### Crystals that contain palladium, volume per atom, density and density of states near the Fermi level

This entry lists 14 crystals that contain palladium together with their volume per atom, density and density of states near the Fermi level, which I obtained from WC calculations in GPAW.

| crystal | volume per atom (Å³) | density (g/cm³) | DOS within 0.2 eV of the Fermi level (states/eV per atom) |
|---|---|---|---|
| MnPd3 (Cu3Au type) | 14.5 | 10.748 | 1.02 |
| Pd3Sn (Fm-3m) | 15.9 | 11.450 | 0.43 |
| Mg2PdPt (Heusler) | 15.5 | 9.357 | 0.37 |
| Pd2Si (P-62m) | 14.0 | 9.518 | 0.21 |
| Mg2ZnPd (Heusler) | 16.3 | 5.627 | 0.30 |
| PdTe (NiAs type) | 21.1 | 9.225 | 0.48 |
| Lu2Pd2Pb (P4/mbm) | 20.9 | 12.218 | 0.54 |
| CaPd5 (P6/mmm) | 17.7 | 8.964 | 0.88 |
| LaPd2Ge2 (I4/mmm) | 19.1 | 8.638 | 0.56 |
| PdTe2 (CdI2 type) | 23.9 | 8.385 | 0.49 |
| PdSnF6 (R-3) | 15.8 | 4.454 | 0.70 |
| MgPd (P4/mmm) | 15.6 | 6.956 | 0.31 |
| PdSe (NiAs type) | 18.0 | 8.558 | 0.47 |
| PdSe (rock salt) | 17.8 | 8.667 | 0.58 |

The highest density here belongs to Lu2Pd2Pb, at 12.218 g/cm³. At the other end is PdSnF6, with 4.454 g/cm³. I see no clear relation between the volume per atom and the density in this table. The relation I use is simple: the mean atomic mass in u, divided by the volume per atom in Å³, times 1.6605, gives the density in g/cm³.